Fermi velocity and density of states near the Fermi level of crystals that contain hydrogen

For 7 crystals that contain hydrogen, the Fermi velocity and density of states near the Fermi level given here were computed at the r2SCAN level using GPAW. All calculations start from structures relaxed with PBE. Of the quantities listed, the mean atomic mass is the one determined by the formula and not by the calculations.

| crystal | structure | mean Fermi velocity (×10⁵ m/s) | DOS within 0.2 eV of the Fermi level (states/eV per atom) | mean atomic mass (u) |
|---|---|---|---|---|
| VMoH | Cm | 5.6 | 0.365 | 49.3 |
| Ta2H | C2/m | 5.6 | 0.501 | 121.0 |
| NiH | rock salt | 4.3 | 0.397 | 29.9 |
| V2H | C2/m | 3.5 | 0.705 | 34.3 |
| TiH | P4_2/mmc | 2.8 | 0.478 | 24.4 |
| TiH2 | I4/mmm | 2.6 | 0.354 | 16.6 |
| TiH2 | fluorite | 2.0 | 0.557 | 16.6 |

Of the crystals in the table, 3 contain titanium. Their mean Fermi velocity is 2.5 ×10⁵ m/s, while that of the rest is 4.8 ×10⁵ m/s. A higher mean atomic mass usually goes with a higher Fermi velocity in this table. V2H and NiH run counter to this tendency. V2H has the higher mean atomic mass of the two, 34.3 u against 29.9 u, but a lower Fermi velocity, 3.5 ×10⁵ m/s against 4.3 ×10⁵ m/s.